**Calculated formation energy and density of states near the Fermi level of crystals that contain oxygen**

In this exercise we work with 18 crystals that contain oxygen, whose formation energy and density of states near the Fermi level were computed at the PBEsol level in GPAW 26.7.0. Unlike the other columns, the mean atomic mass comes from the chemical formula, not from the calculations.

```
crystal,formation energy (eV/atom),DOS within 0.2 eV of the Fermi level (states/eV per atom),mean atomic mass (u)
Ni2SeO (R-3m),-0.264,0.75,53.1
Fe2Ni2O (Cmmm),-0.247,0.70,49.0
LaFeAsO (P4/nmm),-1.843,0.49,71.4
LaFeO3 (cubic perovskite),-2.434,0.48,48.6
La2Ti2TeO5 (P4/mmm),-2.611,0.43,58.1
ZnWO3 (R-3c),-1.570,0.41,59.4
MoPbO3 (cubic perovskite),-1.609,0.40,70.2
PtAs2O6 (P-31m),-0.845,0.36,49.0
V2GePbO6 (Fm-3m),-1.777,0.36,47.8
SrCu2O3 (Cmmm),-1.341,0.30,43.8
SrCuSeO (Cmcm),-1.279,0.28,61.5
NaInCu2O4 (Amm2),-0.911,0.24,41.1
CaNbO3 (cubic perovskite),-2.832,0.23,36.2
SbO2 (I4_1/amd),-1.214,0.23,51.3
AgWO3 (cubic perovskite),-1.457,0.22,67.9
InCd2AsO2 (I4/mmm),-0.573,0.12,74.4
TiPbTeO2 (Pmm2),-1.486,0.11,82.9
YTlSn2O6 (I-42m),-1.909,0.03,62.7
```

If the crystals are sorted by mean atomic mass, the density of states near the Fermi level column does not follow in any clear way. Among the crystals, 3 contain iron. Their mean density of states near the Fermi level is 0.56 states/eV per atom, while that of the others is 0.30 states/eV per atom.